Using SIESTA with optB88-vdW, volume per atom and density were computed for 14 crystals of the Cu3Au type, and these values make up the table below.

```
crystal,volume per atom (Å³),density (g/cm³)
FeNi3,11.1,8.678
Al3Co,13.8,4.210
NiMo3,14.5,9.903
NiPt3,14.7,18.225
CrPt3,15.1,17.568
TiPd3,15.1,10.109
NbIr3,15.1,18.383
AlPt3,15.2,16.697
ZrIr3,15.8,17.594
LiAl3,16.8,2.173
ScAl3,17.6,2.968
ZrAl3,17.7,4.047
InAg3,19.1,9.506
ZrHg3,20.8,13.836
```

At the top of the range stands ZrHg3, with a volume per atom of 20.8 Å³. At the bottom stands FeNi3, with 11.1 Å³. If the crystals are sorted by volume per atom, the density column does not follow in any clear way. Recall that the density equals the mean atomic mass over the volume per atom. If the mass is in u and the volume in Å³, a factor of 1.6605 converts the result to g/cm³.